Computed band gaps for crystals that contain chlorine

For 12 crystals that contain chlorine, the table gives the band gaps. The calculations used PBE0@PBE as implemented in GPAW 26.7.0. Structural relaxation had been done with PBE+D3(BJ) before these calculations. The column for mean atomic mass is derived from the formula alone.

```
crystal     structure  band gap (eV)  mean atomic mass (u)
BiSeCl           Pnma          2.995                107.80
Sb2I3Cl3         P31m          3.594                 91.32
BiClO          P4/nmm          4.317                 86.81
GaTeCl           Pnnm          3.589                 77.59
Zr2Br5Cl3          P1          4.976                 68.83
NaSbBr2Cl2         Pm          3.270                 62.58
CdCl2           P-4m2          5.014                 61.10
LiBiCl4          C2/m          4.463                 59.62
Zn2BrCl3         P3m1          5.242                 52.84
ZrNCl            Pmmn          3.789                 46.89
MgCdCl4          P2/c          6.113                 46.42
MgZnCl4          C2/m          6.672                 38.58
```

Crystals with a larger band gap mostly have a lower mean atomic mass. For BiClO and NaSbBr2Cl2 the order is not as expected. BiClO has a larger band gap (4.317 eV against 3.270 eV) and a higher mean atomic mass (86.81 u against 62.58 u).

Zr2Br5Cl3 and ZrNCl likewise depart from the trend. Of the two, Zr2Br5Cl3 has the larger band gap (4.976 eV and 3.789 eV). The mean atomic mass of Zr2Br5Cl3 (68.83 u) is nonetheless higher than that of ZrNCl (46.89 u). The largest band gap in the table is that of MgZnCl4, 6.672 eV. The smallest is that of BiSeCl, 2.995 eV.